Crystals that contain iridium compared by formation energies

The formation energies of 16 crystals that contain iridium were calculated with PET-OMAD-S in UPET and are gathered in the table that follows. Unlike the other columns, the mean atomic mass comes from the formula alone and not from the calculations.

```
crystal              mean atomic mass (u)  formation energy (eV/atom)
IrPb (R-3m)                        199.71                      0.6053
CuIr (CsCl type)                   127.88                      0.3112
PdIr (P-3m1)                       149.32                      0.0805
PtIr3 (Cu3Au type)                 192.94                      0.0745
PdIr (R-3m)                        149.32                      0.0273
IrRu (R-3m)                        146.64                      0.0125
IrSi (wurtzite)                    110.15                     −0.0406
TiPd2Ir (Heusler)                  113.23                     −0.2397
Pd2Ir2SiGe (P3m1)                  116.33                     −0.3781
IrSbS (Pmn2_1)                     115.35                     −0.4837
LiGa2Ir (Heusler)                   84.65                     −0.4990
Al7Cu3Ir2Ru2 (P4mm)                 69.01                     −0.5671
TiIrSi2 (Pmc2_1)                    74.06                     −0.5672
LaLuIr6B4 (P6/mmm)                 125.87                     −0.6224
LuYIr6B4 (P6/mmm)                  121.70                     −0.6582
Sc3AgIr2 (P-3m1)                   104.53                     −0.7813
```

- There is a broad tendency for the mean atomic mass to follow the formation energy, so that a higher formation energy mostly comes with a higher mean atomic mass.
- Compare IrSi with LaLuIr6B4. The former has the higher formation energy, −0.0406 eV/atom against −0.6224 eV/atom, but its mean atomic mass is lower, 110.15 u against 125.87 u.
- At 0.6053 eV/atom, the formation energy of IrPb is the highest listed, whereas that of Sc3AgIr2, at −0.7813 eV/atom, is the lowest.